This table covers 9 crystals that contain sulfur. Its columns hold the formation energy, elastic constant C11 and minimum optical phonon frequency, which we obtain from PET-OMAD-S calculations in UPET 0.3.1.

```
crystal     structure  formation energy (eV/atom)  C11 (GPa)  min. optical phonon at Γ (cm⁻¹)
Nb4PC2S         P-6m2                     -0.9087        325                            100.0
MgZn2CdS4        P3m1                     -0.9031         96                             41.9
MgCd3SeS3         R3m                     -0.7991         82                             45.7
MgHg3Se2S2       P3m1                     -0.4395         70                             16.1
Mg2Hg2SeS3       P3m1                     -0.7800         76                             20.5
Zn2SeS           P3m1                     -0.7370        115                             60.6
Cd4HgS5          P3m1                     -0.5444         82                             14.7
Al4SbPS3        P-6m2                     -0.3782        147                             24.9
AlInS3            R-3                     -0.8295        149                             72.7
```

- Crystals with a higher elastic constant C11 mostly have a higher minimum optical phonon frequency as well.
- The tendency fails for Al4SbPS3 against MgCd3SeS3: the elastic constant C11 of Al4SbPS3 is higher (147 GPa versus 82 GPa), and still its minimum optical phonon frequency is lower (24.9 cm⁻¹ versus 45.7 cm⁻¹).
- The mean minimum optical phonon frequency comes to 17.1 cm⁻¹ for the 3 crystals that contain mercury, against 57.6 cm⁻¹ for the rest.
- A similar elastic constant C11 does not guarantee a similar minimum optical phonon frequency: Al4SbPS3 and AlInS3 give 147 GPa and 149 GPa, but 24.9 cm⁻¹ and 72.7 cm⁻¹.